For 9 crystals that contain bismuth, the table shows the volume per atom and band gap. These were obtained from LDA+U calculations in SIESTA.

| crystal | volume per atom (Å³) | band gap (eV) |
|---|---|---|
| CuBiO2 (Immm) | 15.9 | 0.621 |
| Ta3BiN4O4 (Cm) | 13.9 | 0.844 |
| CuBiO2 (P2_1/m) | 15.3 | 0.895 |
| LiV4BiO12 (P-1) | 11.4 | 1.548 |
| TiPbBi2O6 (R3) | 14.6 | 1.829 |
| BiVO4 (I4_1/a) | 12.5 | 2.255 |
| NbBiO4 (I4_1/amd) | 15.5 | 2.645 |
| BiVO4 (I4_1/amd) | 14.2 | 2.715 |
| NbVBi2O8 (I-4m2) | 14.9 | 2.760 |

In this table, the band gap and the volume per atom show no clear relation. The volume per atom averages 13.2 Å³ over the 4 crystals that contain vanadium. Over the rest it averages 15.0 Å³. The volume per atom of CuBiO2 (Immm) is 15.9 Å³, the largest in the table. The volume per atom of LiV4BiO12 is 11.4 Å³, the smallest.